For 7 crystals of space group Fmmm that contain nitrogen, the lattice parameter a, formation energy and lattice parameter b given below were calculated with MACE-MPA-0, using MACE. The mean atomic mass is not a calculated result. It follows directly from the formula.

| crystal | a (Å) | mean atomic mass (u) | formation energy (eV/atom) | b (Å) |
|---|---|---|---|---|
| LaTaN2O | 7.926 | 72.8 | -2.04 | 8.083 |
| Y2Sc4AlInN8 | 6.507 | 38.2 | -1.44 | 9.317 |
| TiTaN2O | 7.503 | 54.6 | -1.36 | 7.685 |
| TaAlN2O | 7.522 | 50.4 | -1.04 | 7.736 |
| TaSbN2O | 7.762 | 69.3 | -0.81 | 8.250 |
| V2FeCo5N2 | 7.346 | 48.0 | -0.19 | 7.367 |
| BaCo2CN | 8.719 | 56.2 | -0.10 | 8.660 |

For Y2Sc4AlInN8 the lattice parameter b is 9.317 Å. No crystal in the table goes above that. For V2FeCo5N2 it is 7.367 Å, and none goes below. In this table, knowing the lattice parameter a of a crystal tells you little about its lattice parameter b. The two are not clearly linked.